Below are the ionisation energy, surface energy and minimum direct gap of 17 films that contain oxygen, all calculated with PBEsol in VASP 6.6.1.

```
crystal          crystal structure    film  ionisation energy (eV)  surface energy (J/m²)  minimum direct gap (eV)
TaBO4(110)                I4_1/amd   6.6 Å                     8.0                   1.72                    3.408
ZrGeO4(010)                 P2_1/c   9.3 Å                     7.6                   1.05                    2.855
SiGeO4(001)                 P2_1/c   7.0 Å                     7.2                   1.80                    2.921
ZrO2(010)                   Pca2_1  10.1 Å                     7.1                   1.78                    3.416
TaVO5(010)                  P2_1/m   5.6 Å                     6.9                   0.57                    2.234
PbCO3(010)                    Pnma   5.2 Å                     6.7                   0.37                    3.851
MgTiO3(001)                   C2/m  12.7 Å                     6.6                   0.63                    2.958
TiMoN2O2(001)                 C2/m   6.3 Å                     6.4                   0.74                    1.653
RbSO2F(001)                 P2_1/m  20.4 Å                     6.3                   0.07                    4.040
Zn2SO(010)                      Cm   5.2 Å                     6.2                   0.64                    2.188
MgAlGaO4(11-20)                R3m   6.3 Å                     6.2                   0.93                    2.573
GaInO3(10-10)             P6_3/mmc  11.5 Å                     6.0                   1.04                    1.152
Sc2O3(11-20)                   R3m   5.1 Å                     5.7                   1.11                    3.813
ScInO3(11-20)             P6_3/mmc   6.9 Å                     5.3                   1.23                    2.037
HfO2(100)                 P4_2/nmc   8.9 Å                     5.1                   1.64                    3.322
AlAuO2(11-20)                 R-3m   8.7 Å                     4.6                   1.40                    0.680
Bi2O3(100)                  P2_1/c  10.8 Å                     4.5                   0.55                    2.552
```

Looking at surface energy, SiGeO4(001) comes out highest at 1.80 J/m² and RbSO2F(001) lowest at 0.07 J/m². Between the ionisation energy and the surface energy there is no clear connection in these results. Take RbSO2F(001) and MgAlGaO4(11-20). Their ionisation energy is almost equal (6.3 eV against 6.2 eV), while their surface energy differs clearly (0.07 J/m² against 0.93 J/m²).